Entries: 9 crystals of space group R3. Columns: effective hole mass, Debye temperature and lattice parameter a, as calculated with PBEsol in GPAW.

| crystal | hole mass (mₑ) | elastic Debye temperature (K) | a (Å) |
|---|---|---|---|
| AlGaIn2S6 | 0.63 | 338.1 | 6.342 |
| AlGa2InS6 | 0.61 | 361.7 | 6.224 |
| TiCd2SnO6 | 1.24 | 387.9 | 5.368 |
| Al2GaInS6 | 0.63 | 417.7 | 6.192 |
| Lu2YScO6 | 1.21 | 450.2 | 5.613 |
| MgHfZnSnO6 | 2.47 | 510.3 | 5.254 |
| Mg2HfSnO6 | 1.85 | 557.8 | 5.286 |
| ScAlIn2O6 | 1.54 | 569.0 | 5.291 |
| ScAl2InO6 | 1.98 | 683.4 | 5.113 |

Crystals with a larger lattice parameter a mostly have a lower Debye temperature. The comparison between ScAlIn2O6 and MgHfZnSnO6 breaks the pattern. The lattice parameter a is 5.291 Å for ScAlIn2O6 and 5.254 Å for MgHfZnSnO6, but the Debye temperature of ScAlIn2O6, 569.0 K, is higher than the 510.3 K found for MgHfZnSnO6. Caveat: the calculations say nothing on whether all these crystals can be made, and some are paper crystals only.